**Table of change in volume per atom, distance to the site's neighbours and density of states near the Fermi level for point defects in crystals that contain phosphorus**

Calculated change in volume per atom, distance to the site's neighbours and density of states near the Fermi level for 11 point defects in crystals that contain phosphorus. Method: r2SCAN. Code: VASP.

```
crystal       crystal structure                      defect  change in volume (%)  mean distance to neighbours (Å)  DOS within 0.4 eV of the Fermi level (states/eV per atom)
Al3Ga3PN5                  P3m1  Zn-doped, cell of 36 atoms                  0.42                             2.08                                                      0.033
WP2                      Cmc2_1  Te-doped, cell of 36 atoms                  1.92                             2.39                                                      0.172
In4SbP2N                   Pmm2                      25% Sn                  1.33                             2.29                                                      0.104
PtSn3P2                      P1                      25% Ge                  1.56                             2.59                                                      0.270
Nb4CoP                   P4/mcc   B-doped, cell of 24 atoms                 −1.57                             2.53                                                      0.824
In3AsP2                  I4/mmm                    6.67% Pb                  0.91                             2.88                                                      0.458
TaWMo2P4                   Pmm2                       25% B                 −5.18                             2.36                                                      0.377
Al3Ga3As2PN3               P31m  Si-doped, cell of 36 atoms                  5.86                             1.78                                                      0.105
CuSnPF                   P4/mmm                      25% Ag                  1.67                             2.38                                                      0.147
AlGaPN                     Pmm2                     12.5% O                 −2.66                             2.28                                                      0.071
Nb2Cd3P4                  P-43m  Mg-doped, cell of 36 atoms                 −0.28                             2.50                                                      0.552
```

Where the distance to the site's neighbours is larger, the density of states near the Fermi level is mostly higher as well. Te-doped WP2 is an exception with respect to TaWMo2P4 with 25% B. Its distance to the site's neighbours is larger (2.39 Å against 2.36 Å), but its density of states near the Fermi level is lower (0.172 states/eV per atom against 0.377 states/eV per atom). The 4 crystals that contain nitrogen average 0.078 states/eV per atom in density of states near the Fermi level. The others average 0.400 states/eV per atom.